Worked example: change in volume per atom and substitution energy of fluorine-doped crystals

For 7 fluorine-doped crystals, the change in volume per atom and substitution energy are given in the following table. The values were obtained from calculations with SevenNet-l3i5 in SevenNet 0.13.0.

<table>
<tr><th>crystal</th><th>crystal structure</th><th>defect</th><th>change in volume (%)</th><th>substitution energy (eV)</th></tr>
<tr><td>La2O3</td><td>P6/mmm</td><td>F-doped, cell of 30 atoms</td><td>0.00</td><td>−1.07</td></tr>
<tr><td>RuO2</td><td>P4_2/mnm</td><td>F-doped, cell of 24 atoms</td><td>0.70</td><td>−0.73</td></tr>
<tr><td>TaNbO5</td><td>P2/m</td><td>F-doped, cell of 28 atoms</td><td>0.80</td><td>−0.38</td></tr>
<tr><td>ZrTiN2</td><td>R-3m</td><td>F-doped, cell of 28 atoms</td><td>0.88</td><td>−0.37</td></tr>
<tr><td>Hf3CN2</td><td>C2/c</td><td>F-doped, cell of 36 atoms</td><td>0.43</td><td>0.22</td></tr>
<tr><td>Sr2TaGaO6</td><td>I4/m</td><td>F-doped, cell of 30 atoms</td><td>1.24</td><td>0.30</td></tr>
<tr><td>C</td><td>diamond</td><td>F-doped, cell of 32 atoms</td><td>1.35</td><td>2.84</td></tr>
</table>

The change in volume per atom ranges from 0.00 % for F-doped La2O3 to 1.35 % for F-doped C. When the crystals are compared in pairs, the one with the higher substitution energy usually also has the larger change in volume per atom. Not all crystals follow the trend, as F-doped Hf3CN2 and F-doped TaNbO5 show. The substitution energy is higher for F-doped Hf3CN2 (0.22 eV versus −0.38 eV), but the change in volume per atom of F-doped Hf3CN2, 0.43 %, is smaller than that of F-doped TaNbO5, 0.80 %. Only neutral defects are treated, and each energy is given relative to the pure elements with which atoms are exchanged.